This table holds shear modulus and minimum direct gap for 17 crystals of three elements. The values come from rVV10 calculations in VASP.

| crystal | structure | shear modulus (GPa) | minimum direct gap (eV) |
|---|---|---|---|
| Mg3BN3 | P4/mmm | 55 | 0.453 |
| Zn2Al2Se5 | P-3m1 | 20 | 0.511 |
| B2PN | P-6m2 | 39 | 0.563 |
| WMoTe4 | Pmma | 27 | 0.840 |
| Hf2SeS3 | Cm | 25 | 0.879 |
| BaSiO3 | cubic perovskite | 117 | 0.983 |
| MoTeSe | P6_3mc | 29 | 1.127 |
| BaSnO2 | P4mm | 20 | 1.298 |
| WMoS4 | P-6m2 | 38 | 1.396 |
| MgSc2Se4 | R-3m | 9 | 1.794 |
| BaTiO3 | cubic perovskite | 108 | 1.821 |
| SnPbO3 | cubic perovskite | 82 | 1.892 |
| Pb3I5Br | P3m1 | 7 | 1.952 |
| GeSnO2 | P4mm | 20 | 2.083 |
| PbZrO3 | cubic perovskite | 79 | 2.329 |
| HfPbO3 | cubic perovskite | 88 | 2.372 |
| MgH2O2 | P-3m1 | 42 | 4.198 |

Shear modulus and minimum direct gap show no clear relation in this table. The shear modulus ranges from 7 GPa for Pb3I5Br to 117 GPa for BaSiO3. The 8 crystals that contain oxygen have a mean shear modulus of 70 GPa, the others one of 28 GPa.